### Single layers compared by in-plane Young's modulus, ionisation energy, mean nearest-neighbour distance and effective hole mass

The following table gives calculated values of in-plane Young's modulus, ionisation energy, mean nearest-neighbour distance and effective hole mass for 14 single layers. All values were obtained with PBEsol in Quantum ESPRESSO.

```
crystal	in-plane Young's modulus (N/m)	ionisation energy (eV)	mean nearest-neighbour distance (Å)	hole mass (mₑ)
HfSeS	74	5.78	2.577	0.196
GaN	112	5.39	1.838	1.193
PbI2	14	6.31	3.213	1.109
WTe2	94	4.70	2.720	0.418
SnO2	123	8.40	2.101	3.574
PbCl2	16	7.24	2.894	1.834
AlN	112	5.42	1.799	1.465
BN	277	5.89	1.446	0.631
Na2O	37	2.54	2.285	1.085
PtO2	139	6.88	2.024	2.823
ZnI2	32	6.01	2.815	0.426
Rb2O	15	1.53	2.722	3.056
WO2	246	6.34	2.032	0.760
SnSe2	61	5.99	2.710	0.340
```

Comparing the effective hole mass with the ionisation energy across the table reveals no consistent pattern. A mean effective hole mass of 2.260 mₑ is found for the 5 crystals that contain oxygen, as against 0.846 mₑ for the rest of the table. The effective hole mass ranges from 0.196 mₑ for HfSeS to 3.574 mₑ for SnO2.